Here we look at 7 sheets that contain tellurium. Their mean nearest-neighbour distance, energy above the bulk and minimum direct gap, as listed below, are results of calculations with PBE+D3, performed in SIESTA 5.4.2.

```
crystal               form  mean nearest-neighbour distance (Å)  energy above the bulk (J/m²)  minimum direct gap (eV)
Sb2TeSeS          2 layers                               2.9000                          0.52                    0.389
BiSbTe2Se     single layer                               3.0149                          0.47                    1.032
GeSnSb4Te8    single layer                               3.0068                          0.45                    0.394
Bi2Sb2Te3Se3      2 layers                               2.9420                          0.43                    0.447
BiSbTe3       single layer                               3.0946                          0.40                    1.077
InBi2SbTe6        2 layers                               3.0589                          0.40                    0.538
BiSb3Te3Se3   single layer                               2.9100                          0.38                    1.044
```

Of the crystals in the table, BiSbTe3 has the largest minimum direct gap, 1.077 eV, and Sb2TeSeS has the smallest, 0.389 eV. When we compare energy above the bulk and minimum direct gap, we find that they tend to move in opposite directions: a higher energy above the bulk mostly goes with a smaller minimum direct gap. Not every crystal fits this picture. For BiSbTe2Se the energy above the bulk is 0.47 J/m², which is higher than the 0.43 J/m² of Bi2Sb2Te3Se3, but for Bi2Sb2Te3Se3 the minimum direct gap is 0.447 eV, and that of BiSbTe2Se, 1.032 eV, is larger.